# Crystals of four elements: effective hole mass and minimum direct gap

For 15 crystals of four elements we have calculated the effective hole mass and minimum direct gap with PBEsol, and the runs were done in GPAW with local orbitals. The results are tabulated below. The crystal structures had been relaxed beforehand with r2SCAN.

```
crystal             hole mass (mₑ)  minimum direct gap (eV)
MgZnHgS3 (P3m1)              0.335                    0.753
LiGa2CuSe4 (I-4)             0.357                    0.884
Zn2Pb2Se3S (Pm)              0.608                    0.989
ZnCd2Te2Se (Imm2)            0.131                    0.496
Ca2TaBiO6 (C2/m)             0.547                    2.367
Si2GeSnO8 (C2)               3.111                    3.419
Hf2Pt2SeS7 (Cm)              0.549                    0.832
Hf2SiSnO8 (Imm2)             1.771                    2.358
Cd2Pb2Te3Se (P3m1)           0.967                    1.306
Ti2SiSnO8 (Imm2)             1.746                    1.427
Zn2Cd2Se3S (Pm)              0.237                    0.814
HfTiGe2O8 (C2/m)             1.710                    1.251
Zr2SiSnO8 (Imm2)             1.778                    2.229
AlAgSnTe4 (I-4)              0.211                    0.783
Ca2TaBiO6 (Fm-3m)            0.330                    1.760
```

By and large, the minimum direct gap rises with the effective hole mass. Crystals whose effective hole mass is larger tend to have a minimum direct gap that is larger. Compare Zn2Pb2Se3S and Ca2TaBiO6 (Fm-3m). Although Zn2Pb2Se3S has the larger effective hole mass (0.608 mₑ, with 0.330 mₑ for Ca2TaBiO6 (Fm-3m)), its minimum direct gap is smaller, at 0.989 eV against 1.760 eV. Likewise for Ti2SiSnO8 and Ca2TaBiO6 (C2/m), where Ti2SiSnO8 has the larger effective hole mass of the two at 1.746 mₑ (against 0.547 mₑ for Ca2TaBiO6 (C2/m)) but a minimum direct gap of 1.427 eV, which is smaller than the 2.367 eV found for Ca2TaBiO6 (C2/m).